**Crystals of space group C222: density, band gap and mean nearest-neighbour distance**

None of the numbers in this table were measured. They are the density, band gap and mean nearest-neighbour distance of 6 crystals of space group C222, computed with LAK in VASP. Unlike the other columns, the mean atomic mass requires no calculation of the crystal. The formula alone fixes it.

| crystal | density (g/cm³) | band gap (eV) | mean atomic mass (u) | mean nearest-neighbour distance (Å) |
|---|---|---|---|---|
| Hf3TiO8 | 7.3 | 3.560 | 59 | 2.014 |
| Hf3SnO8 | 7.7 | 4.822 | 65 | 2.056 |
| ZrHf3O8 | 7.4 | 4.962 | 63 | 2.062 |
| Al3SbAs2 | 3.8 | 1.559 | 59 | 2.533 |
| TiTa3Si8 | 7.7 | 0.000 | 68 | 2.535 |
| Ti2Si3Ge | 4.8 | 0.000 | 42 | 2.563 |

The largest mean nearest-neighbour distance belongs to Ti2Si3Ge (2.563 Å), while Hf3TiO8 has the smallest (2.014 Å). The mean nearest-neighbour distance and the band gap are broadly linked in an inverse way, in that crystals with a larger mean nearest-neighbour distance mostly show a smaller band gap. Compare ZrHf3O8 and Hf3TiO8: the mean nearest-neighbour distance is larger for ZrHf3O8 (2.062 Å, against 2.014 Å), while the band gap is larger (4.962 eV, against 3.560 eV).